For 15 films with (100) faces, I calculated the electron affinity, band gap and mean nearest-neighbour distance with PBEsol in Quantum ESPRESSO 7.5, and the results are in the table below.

| crystal | crystal structure | film | electron affinity (eV) | band gap (eV) | mean nearest-neighbour distance (Å) |
|---|---|---|---|---|---|
| TiO2(100) | P4_2/mnm | 4.6 Å | 4.68 | 3.3 | 1.811 |
| AlGaO3(100) | C2/m | 17.5 Å | 3.69 | 3.2 | 1.847 |
| NbGaO4(100) | C2/m | 6.0 Å | 3.92 | 3.7 | 1.890 |
| ZrHfO4(100) | Cmmm | 13.7 Å | 3.73 | 3.7 | 2.015 |
| B3Sb2As(100) | Imm2 | 3.6 Å | 4.21 | 0.8 | 2.053 |
| RbAuO2(100) | Cmcm | 7.1 Å | 2.94 | 0.8 | 2.177 |
| SrZnNF(100) | P4/nmm | 3.7 Å | 2.14 | 1.0 | 2.185 |
| Mg3Br4F2(100) | I4/mmm | 3.9 Å | 4.14 | 2.6 | 2.237 |
| PdSeS(100) | Pca2_1 | 5.8 Å | 4.66 | 0.7 | 2.271 |
| ZnCd4Se2S3(100) | Imm2 | 4.1 Å | 3.80 | 2.1 | 2.400 |
| Zn5Te4Se(100) | I-4 | 18.9 Å | 4.10 | 1.2 | 2.514 |
| LaClO(100) | P4/nmm | 6.1 Å | 1.48 | 3.9 | 2.531 |
| Zn6Te5Se(100) | C2 | 12.7 Å | 3.62 | 1.6 | 2.534 |
| BaZrS3(100) | Pnma | 7.1 Å | 4.47 | 1.6 | 2.551 |
| Cd4HgTe5(100) | Imm2 | 6.9 Å | 3.85 | 1.3 | 2.776 |

The mean nearest-neighbour distance and the band gap don't seem to be related in any clear way here. In terms of band gap, the range runs from 0.7 eV for PdSeS(100) up to 3.9 eV for LaClO(100).